In this exercise we work with 13 crystals of space group Pmm2 that contain carbon, whose Poisson's ratio, maximum zone-centre phonon frequency without LO shift, transverse speed of sound and shear modulus were computed at the PET-OMat-S level in UPET.

| crystal | Poisson's ratio | max. phonon at Γ, no LO shift (cm⁻¹) | transverse speed of sound (km/s) | shear modulus (GPa) |
|---|---|---|---|---|
| TaWCN | 0.222 | 689.7 | 4.1 | 246.8 |
| Zr3HfC2N2 | 0.225 | 582.1 | 4.3 | 155.6 |
| TaMoCN | 0.231 | 675.1 | 4.4 | 225.6 |
| NbVCN | 0.249 | 623.7 | 5.2 | 184.9 |
| VWC2 | 0.253 | 643.4 | 4.3 | 199.7 |
| TiTaCN | 0.268 | 594.6 | 3.7 | 134.1 |
| MgGaB2C2 | 0.277 | 1300.3 | 4.0 | 57.1 |
| Si3Sn4C | 0.282 | 441.0 | 2.6 | 31.6 |
| TaWSiC | 0.314 | 587.9 | 2.8 | 95.1 |
| NbWSiC | 0.315 | 572.6 | 3.1 | 93.5 |
| WMoSiC | 0.321 | 536.8 | 3.1 | 98.0 |
| TiWSiC | 0.328 | 599.1 | 3.0 | 74.4 |
| MoGeSnC | 0.378 | 585.7 | 1.9 | 23.7 |

The Poisson's ratio ranges from 0.222 for TaWCN up to 0.378 for MoGeSnC. Transverse speed of sound and Poisson's ratio tend to move in opposite directions here, a higher transverse speed of sound mostly coming with a lower Poisson's ratio. NbVCN runs against this trend. Its transverse speed of sound is higher than that of TaWCN (5.2 km/s against 4.1 km/s), yet its Poisson's ratio is higher (0.249 against 0.222). Averaged over the 5 crystals that contain nitrogen, the Poisson's ratio comes to 0.239, compared with 0.308 for the rest.